### Titanium-doped crystals and their distance to the site's neighbours, maximum gap near the Fermi level and maximum atomic spin moment

This table covers 15 titanium-doped crystals. For each, it gives the distance to the site's neighbours, maximum gap near the Fermi level and maximum atomic spin moment. We calculated them with PBEsol in the unnamed code.

```
crystal     crystal structure                      defect  mean distance to neighbours (Å)  max. gap near the Fermi level (eV)  max. spin moment of an atom (μB)
AlGa2InAs4              P-4m2  Ti-doped, cell of 32 atoms                           2.4929                                0.45                              0.65
GaP                  wurtzite  Ti-doped, cell of 36 atoms                           2.3944                                0.76                              0.64
GaIn3P4                  Amm2  Ti-doped, cell of 32 atoms                           2.3946                                0.83                              0.55
InP               zinc blende  Ti-doped, cell of 32 atoms                           2.4199                                0.95                              0.64
SrBi2O6                 P-31m  Ti-doped, cell of 27 atoms                           1.9693                                1.29                              0.14
ZnS                  wurtzite  Ti-doped, cell of 36 atoms                           2.3973                                2.12                              1.35
Lu2NbVO8                  I-4  Ti-doped, cell of 24 atoms                           2.1790                                2.36                              0.24
AlBiO3                    R3c  Ti-doped, cell of 40 atoms                           2.1564                                2.49                              0.72
CaV2O6                   C2/m  Ti-doped, cell of 27 atoms                           1.8900                                2.63                              0.38
ScVO4                I4_1/amd  Ti-doped, cell of 48 atoms                           1.7989                                2.63                              0.11
YVO4                   I4_1/a  Ti-doped, cell of 24 atoms                           1.8282                                2.63                              0.14
K3TaO8                  I-42m  Ti-doped, cell of 48 atoms                           1.9914                                2.76                              0.10
LaVO4                I4_1/amd  Ti-doped, cell of 36 atoms                           1.8098                                2.98                              0.14
BaMoO4                 I4_1/a  Ti-doped, cell of 24 atoms                           1.8181                                3.54                              0.42
LiTaO3                    R3c  Ti-doped, cell of 40 atoms                           1.9688                                3.55                              0.12
```

Crystals with a larger distance to the site's neighbours mostly have a smaller maximum gap near the Fermi level. Ti-doped LiTaO3 and Ti-doped ScVO4 go against this trend. Ti-doped LiTaO3 has the larger distance to the site's neighbours of the two, 1.9688 Å against 1.7989 Å. Yet its maximum gap near the Fermi level is larger: 3.55 eV against 2.63 eV.